### A table of band gaps for crystals that contain scandium

We calculated the band gaps of 15 crystals that contain scandium with PBEsol0. The calculations used VASP 6.6.1. The table gives the results. Before these calculations, all structures had been relaxed with PBE. Mean atomic masses are taken from the formula alone.

| crystal | structure | band gap (eV) | mean atomic mass (u) |
|---|---|---|---|
| ScTaPb2O6 | Fm-3m | 4.7 | 74 |
| LuScO3 | P3m1 | 6.1 | 54 |
| Ba2ScNbO6 | P4/mmm | 2.5 | 51 |
| ScGaCdC2 | P-4m2 | 1.6 | 50 |
| ScInN2 | R-3m | 3.7 | 47 |
| BaSrScNbO6 | P4/nmm | 2.7 | 46 |
| ScAlIn2N4 | Pmmm | 2.5 | 45 |
| Sr2ScNbO6 | P4/mmm | 2.8 | 41 |
| Mg2ScTaO6 | Fm-3m | 3.0 | 37 |
| LaSc2AlO6 | R3 | 6.5 | 35 |
| YScAlN3 | I4mm | 2.1 | 34 |
| ScGaO3 | P6_3/mmc | 5.1 | 33 |
| Sc3AlN4 | Pmmm | 2.0 | 27 |
| ScAlN2 | P4/mmm | 2.5 | 25 |
| ScAlO3 | R3c | 7.3 | 24 |

ScAlO3 has the largest band gap, 7.3 eV. ScGaCdC2 has the smallest band gap, 1.6 eV. Here, knowing the band gap says little about the mean atomic mass.